# Results for the minimum direct gap and electron affinity of single layers that contain tellurium

The table lists the minimum direct gap and electron affinity of 8 single layers that contain tellurium, calculated with r2SCAN in the unnamed code.

```
crystal       minimum direct gap (eV)  electron affinity (eV)
SnTeSe                            0.6                    5.24
AsTeCl                            2.2                    3.89
ThTe2I2                           1.8                    3.95
Sc2Sb4Te9                         1.1                    4.14
GaTeCl                            2.9                    4.16
Sn3BiSb5Te12                      0.9                    4.20
BiSbTe2Se                         1.1                    4.40
HfTeSe                            1.0                    4.72
```

In general, a larger minimum direct gap went together with a smaller electron affinity, although not in every case. The tendency did not hold for GaTeCl compared with ThTe2I2: with a larger minimum direct gap (2.9 eV against 1.8 eV), GaTeCl had a larger electron affinity, 4.16 eV against 3.95 eV.